**Effective hole mass and minimum direct gap of crystals that contain yttrium**

We calculated the effective hole mass and minimum direct gap of 9 crystals that contain yttrium with LDA in CP2K 2026.2. The results are collected in the table below. All structures had first been relaxed with PBEsol. The properties were then calculated with another method. Only the mean atomic mass does not come from the calculations. It is computed from the formula.

```
crystal    structure  hole mass (mₑ)  mean atomic mass (u)  minimum direct gap (eV)
YSc2In3N6       P3m1             0.4                    51                    1.552
Y5InN6          C2/m             0.5                    54                    1.018
Y2Sc2InN5       C2/m             0.6                    45                    1.180
YSc2Ga3N6       P3m1             0.6                    39                    1.232
YScBi2O6          R3             0.7                    65                    2.576
LaYAl2O6      P4/mmm             0.8                    38                    3.370
YAlO3           Imma             1.0                    33                    4.286
YAl2GaN4       P-42m             1.6                    34                    2.596
Na5YSe2S2       P2_1             1.7                    43                    2.487
```

Na5YSe2S2 has the largest effective hole mass, 1.7 mₑ. YSc2In3N6 has the smallest, 0.4 mₑ. When the crystals are compared by effective hole mass, those with a larger effective hole mass mostly also have a larger minimum direct gap.

The tendency does not hold for Na5YSe2S2 and LaYAl2O6. For Na5YSe2S2, the effective hole mass is 1.7 mₑ and the minimum direct gap is 2.487 eV. For LaYAl2O6, they are 0.8 mₑ and 3.370 eV. So Na5YSe2S2 has the larger effective hole mass but the smaller minimum direct gap. A further exception is Y2Sc2InN5 compared with YSc2In3N6. The effective hole mass of Y2Sc2InN5 is larger (0.6 mₑ versus 0.4 mₑ), while its minimum direct gap is smaller (1.180 eV versus 1.552 eV). The 3 crystals that contain indium have a mean effective hole mass of 0.5 mₑ. The mean for the other crystals is 1.1 mₑ.